The following table gives calculated values of the ionisation energy, surface energy and band gap for 10 films with (010) faces. All calculations were carried out with LDA in CP2K.

| crystal | crystal structure | film | ionisation energy (eV) | surface energy (J/m²) | band gap (eV) |
|---|---|---|---|---|---|
| CdSiN2(010) | Pna2_1 | 13.3 Å | 5.992 | 2.1 | 1.60 |
| TiO2(010) | Pbca | 13.9 Å | 8.055 | 1.3 | 2.27 |
| AlInCu2O4(010) | C2/m | 6.0 Å | 5.013 | 1.1 | 0.46 |
| GaIn2P3(010) | Imm2 | 6.1 Å | 5.194 | 0.9 | 0.45 |
| AlIn2P3(010) | Cc | 10.5 Å | 5.487 | 0.8 | 1.45 |
| Ga2In3As2P3(010) | Imm2 | 4.0 Å | 5.240 | 0.6 | 1.25 |
| Ge2TeS(010) | Cm | 10.0 Å | 4.862 | 0.5 | 0.64 |
| SnS(010) | Pnma | 4.0 Å | 5.205 | 0.5 | 1.05 |
| Zn3Hg2SeS4(010) | Imm2 | 4.0 Å | 5.311 | 0.4 | 1.55 |
| In2IBr(010) | Amm2 | 7.0 Å | 5.209 | 0.3 | 1.26 |

Where the ionisation energy was higher, the band gap was mostly larger too. This did not hold for GaIn2P3(010) and Ge2TeS(010). The ionisation energy of GaIn2P3(010) was higher (5.194 eV against 4.862 eV), while its band gap was smaller (0.45 eV against 0.64 eV). The crystals GaIn2P3(010) and Ga2In3As2P3(010) had nearly the same ionisation energy, 5.194 eV and 5.240 eV, but clearly different values of the band gap: 0.45 eV and 1.25 eV.